The following values of effective hole masses were calculated for 10 crystals of 5 elements with PBE, using GPAW. No calculation is involved in the mean atomic mass, which is determined by the formula.

| crystal | hole mass (mₑ) | mean atomic mass (u) |
|---|---|---|
| KBe2BO3F2 (R32) | 2.722 | 17 |
| BiSbAsPO10 (P1) | 2.448 | 43 |
| Si2GePbN4O2 (P1) | 2.253 | 42 |
| ScAlGaInS6 (R3) | 1.265 | 45 |
| BaZrHfSnO6 (R3m) | 1.251 | 62 |
| Mg3ZnGe2Sn2N8 (P1) | 0.504 | 40 |
| Mg3Zn2CdSe3S3 (Cm) | 0.441 | 54 |
| Ga4Ag4TeSeS6 (P1) | 0.306 | 69 |
| Al3InB2As4P2 (C2) | 0.263 | 48 |
| Zn2Cd2HgSe3S2 (Cm) | 0.161 | 86 |

Across the table, the effective hole mass generally falls as the mean atomic mass rises. BiSbAsPO10 and Mg3ZnGe2Sn2N8 run against this tendency: BiSbAsPO10 has the higher mean atomic mass (43 u against 40 u), yet its effective hole mass is larger (2.448 mₑ against 0.504 mₑ). Crystals that contain oxygen, 4 in number, average an effective hole mass of 2.168 mₑ. The rest average 0.490 mₑ.